**Crystals of space group Pmmm: maximum zone-centre phonon frequency without LO shift, mean nearest-neighbour distance and shear modulus**

The following table collects the calculated maximum zone-centre phonon frequency without LO shift, mean nearest-neighbour distance and shear modulus of 11 crystals of space group Pmmm. The calculations were carried out in LAMMPS at the EAM level.

```json
[
  {"crystal": "Al7Pt", "max. phonon at Γ, no LO shift (cm⁻¹)": 298.5, "mean nearest-neighbour distance (Å)": 2.79, "shear modulus (GPa)": 36},
  {"crystal": "FeCo2Pt", "max. phonon at Γ, no LO shift (cm⁻¹)": 288.0, "mean nearest-neighbour distance (Å)": 2.49, "shear modulus (GPa)": 48},
  {"crystal": "Fe2Co3Au3", "max. phonon at Γ, no LO shift (cm⁻¹)": 228.6, "mean nearest-neighbour distance (Å)": 2.61, "shear modulus (GPa)": 48},
  {"crystal": "FeCoNiPd", "max. phonon at Γ, no LO shift (cm⁻¹)": 268.5, "mean nearest-neighbour distance (Å)": 2.59, "shear modulus (GPa)": 53},
  {"crystal": "Ni2PdPt", "max. phonon at Γ, no LO shift (cm⁻¹)": 254.6, "mean nearest-neighbour distance (Å)": 2.59, "shear modulus (GPa)": 56},
  {"crystal": "Fe2Co3Pd3", "max. phonon at Γ, no LO shift (cm⁻¹)": 260.5, "mean nearest-neighbour distance (Å)": 2.59, "shear modulus (GPa)": 56},
  {"crystal": "CoCuPdPt", "max. phonon at Γ, no LO shift (cm⁻¹)": 253.5, "mean nearest-neighbour distance (Å)": 2.60, "shear modulus (GPa)": 57},
  {"crystal": "CoNi4PdPt2", "max. phonon at Γ, no LO shift (cm⁻¹)": 273.3, "mean nearest-neighbour distance (Å)": 2.53, "shear modulus (GPa)": 58},
  {"crystal": "Fe2Co3Ni3", "max. phonon at Γ, no LO shift (cm⁻¹)": 310.8, "mean nearest-neighbour distance (Å)": 2.51, "shear modulus (GPa)": 60},
  {"crystal": "FeNi5", "max. phonon at Γ, no LO shift (cm⁻¹)": 411.2, "mean nearest-neighbour distance (Å)": 2.45, "shear modulus (GPa)": 107},
  {"crystal": "FeNi2", "max. phonon at Γ, no LO shift (cm⁻¹)": 456.8, "mean nearest-neighbour distance (Å)": 2.44, "shear modulus (GPa)": 133}
]
```

The shear modulus ranges from 36 GPa for Al7Pt to 133 GPa for FeNi2. A higher shear modulus goes, as a rule, with a smaller mean nearest-neighbour distance. The tendency does not hold for CoCuPdPt and FeCo2Pt. With a shear modulus of 57 GPa, CoCuPdPt exceeds FeCo2Pt (48 GPa), but the mean nearest-neighbour distance of CoCuPdPt, 2.60 Å, is larger than that of FeCo2Pt, 2.49 Å. The 6 crystals that contain nickel have a mean shear modulus of 78 GPa. For the remaining crystals the mean is 49 GPa.